### Calculated band gap, formation energy, mean nearest-neighbour distance and density of crystals that contain oxygen

The table below lists the band gap, formation energy, mean nearest-neighbour distance and density of 16 crystals that contain oxygen, all calculated with vdW-DF-C09 in SIESTA.

| crystal | band gap (eV) | formation energy (eV/atom) | mean nearest-neighbour distance (Å) | density (g/cm³) |
|---|---|---|---|---|
| Zr2GeO6 (C222) | 4.441 | −2.73 | 1.8445 | 2.939 |
| Ca3NbVO8 (Cm) | 3.509 | −3.12 | 1.8973 | 3.685 |
| ScAlIn2O6 (R3) | 2.482 | −2.61 | 1.9989 | 5.744 |
| ZrO2 (P2_1/c) | 3.633 | −3.76 | 2.0850 | 5.883 |
| Mg2HfTiO6 (Fm-3m) | 1.249 | −2.84 | 2.0979 | 5.061 |
| RuBiO3 (R3c) | 0.000 | −1.19 | 2.1111 | 9.901 |
| BaFeCO2 (P4/mmm) | 0.000 | −1.07 | 2.1114 | 6.339 |
| Sr2HfTiO6 (Fm-3m) | 2.506 | −3.61 | 2.1371 | 6.435 |
| SrNb2SnO6 (P4/mmm) | 0.000 | −2.70 | 2.1774 | 6.178 |
| Sr2PbO4 (I4/mmm) | 1.099 | −2.21 | 2.2045 | 6.429 |
| Ba2LaSbO6 (R-3) | 3.533 | −2.94 | 2.2079 | 6.491 |
| Sr2NbPbO6 (P4/mmm) | 0.000 | −2.62 | 2.2118 | 6.424 |
| SrHfSnPbO6 (P4/mmm) | 1.625 | −2.62 | 2.2181 | 8.235 |
| Sr2PtS2O2 (Imm2) | 0.000 | −1.70 | 2.2699 | 5.949 |
| LaBiO3 (R3c) | 3.038 | −2.50 | 2.3550 | 7.816 |
| MgSc3O (Pm-3m) | 0.000 | −1.39 | 2.4107 | 3.295 |

The band gap and the formation energy broadly move in opposite directions. Where the band gap is larger, the formation energy is usually lower. The trend does not hold for every pair. For Zr2GeO6 the band gap is 4.441 eV, larger than the 2.506 eV of Sr2HfTiO6, but the formation energy of Zr2GeO6 is −2.73 eV/atom, which is higher than the −3.61 eV/atom found for Sr2HfTiO6. The same kind of departure appears for LaBiO3 and Mg2HfTiO6. The band gap is larger for LaBiO3 than for Mg2HfTiO6 (3.038 eV and 1.249 eV), and yet the formation energy of LaBiO3 is higher (−2.50 eV/atom, compared with −2.84 eV/atom). Calculations of this kind do not show whether all of these crystals can actually be made, and some of them exist only on paper.